# Films that contain tin: work function and surface energy

The following table contains work function and surface energy for 10 films that contain tin. The values were calculated with Quantum ESPRESSO at the LDA level.

```
crystal         crystal structure    film  work function (eV)  surface energy (J/m²)
Si2Ge2SnC(100)               Imm2   7.5 Å                 5.0                   1.32
Cu3Sn(0001)              P6_3/mmc   4.2 Å                 4.8                   1.26
MnGaSn(100)                P4/nmm   6.1 Å                 4.8                   1.33
RhSn(001)                   P2_13   5.1 Å                 4.7                   1.27
CoSn(10-10)                P6/mmm  14.9 Å                 4.6                   1.79
Sn2AsI(11-20)                R-3m   6.4 Å                 4.6                   0.51
CuAuSn2(010)                 Pnnm   7.2 Å                 4.5                   0.89
SnPbSb2(11-20)                R3m   6.2 Å                 4.5                   0.42
YSn3(111)              Cu3Au type   8.0 Å                 4.2                   0.56
CaSn(010)                    Cmcm  22.6 Å                 2.8                   0.50
```

Of all entries, the work function is largest for Si2Ge2SnC(100) (5.0 eV) and smallest for CaSn(010) (2.8 eV). Where the work function is larger, the surface energy is, as a rule, higher too. This tendency is not followed by Cu3Sn(0001) and CoSn(10-10). Although Cu3Sn(0001) has the larger work function (4.8 eV against 4.6 eV), its surface energy is lower (1.26 J/m² against 1.79 J/m²). For Sn2AsI(11-20) relative to CuAuSn2(010), too, the tendency is not observed. With 4.6 eV against 4.5 eV, the work function of Sn2AsI(11-20) is larger, whereas its surface energy of 0.51 J/m² is lower than the value of 0.89 J/m² found for CuAuSn2(010).